# The longitudinal speed of sound, Debye temperature and band gap of crystals of four elements

Below you will find 11 crystals of four elements. Their longitudinal speed of sound, Debye temperature and band gap were calculated with PBEsol, and Quantum ESPRESSO was the program used. Only the mean atomic mass is not calculated here. It is simply derived from the formula of each crystal.

```
crystal,structure,longitudinal speed of sound (km/s),elastic Debye temperature (K),mean atomic mass (u),band gap (eV)
Sc2AlGa3N6,P31m,7.543,567.38,34.2,2.457
V4Co4Si3Ge,P-43m,7.444,584.48,49.7,0.544
Nb4Fe4SbAs3,P-43m,6.269,454.88,78.5,0.467
SrCaCu4Si4,Cmmm,6.017,456.64,49.4,0.000
HfBN2Cl,I-4m2,5.523,320.49,50.6,2.937
Mg2NiAgSb2,P-4m2,4.529,300.53,76.4,0.000
BaMo2PbO8,I-4,4.066,255.09,55.4,3.149
Mg2Hg2Se3S,Fmm2,3.539,182.33,89.8,0.618
Na3CaBiSe4,P-43m,3.371,143.28,70.4,1.923
LiHgAs3O6,R3,2.957,201.08,48.0,2.023
Cs2PdPt2S4,C2/m,2.464,143.04,99.0,1.159
```

As a general pattern, the longitudinal speed of sound tends to be higher where the Debye temperature is higher. Some crystals may not follow it. Looking closely, V4Co4Si3Ge and Sc2AlGa3N6 do not fit the pattern. The Debye temperature is 584.48 K for V4Co4Si3Ge and 567.38 K for Sc2AlGa3N6, while the longitudinal speed of sound is 7.444 km/s for V4Co4Si3Ge and 7.543 km/s for Sc2AlGa3N6, so the longitudinal speed of sound of V4Co4Si3Ge is lower. Looking down the column, V4Co4Si3Ge has the highest Debye temperature in the table (584.48 K), while Cs2PdPt2S4 has the lowest (143.04 K).